Using VASP, the formation energy, maximum atomic spin moment and lattice parameter a were calculated at the PBE+U level for 6 crystals of space group P4_2/nmc that contain boron, and the values are summarised in the following table. The mean atomic mass is not a calculated quantity but follows directly from the chemical formula.

```
crystal  formation energy (eV/atom)  max. spin moment of an atom (μB)  mean atomic mass (u)  a (Å)
GdCo4B4                      -0.465                               6.9                  48.5  5.022
GdNi4B4                      -0.407                               6.9                  48.4  5.061
GdMn4B4                      -0.343                               6.9                  46.7  5.102
GdRh4B4                      -0.568                               6.9                  68.0  5.341
EuRh4B4                      -0.436                               6.6                  67.4  5.373
GdPd4B4                      -0.285                               6.9                  69.6  5.407
```

In general, the lattice parameter a tends to be larger where the mean atomic mass is higher. GdCo4B4 and GdMn4B4 depart from this pattern: with 48.5 u against 46.7 u, GdCo4B4 has the higher mean atomic mass, yet its lattice parameter a of 5.022 Å is smaller than the 5.102 Å found for GdMn4B4. GdPd4B4 shows the largest lattice parameter a (5.407 Å) and GdCo4B4 the smallest (5.022 Å).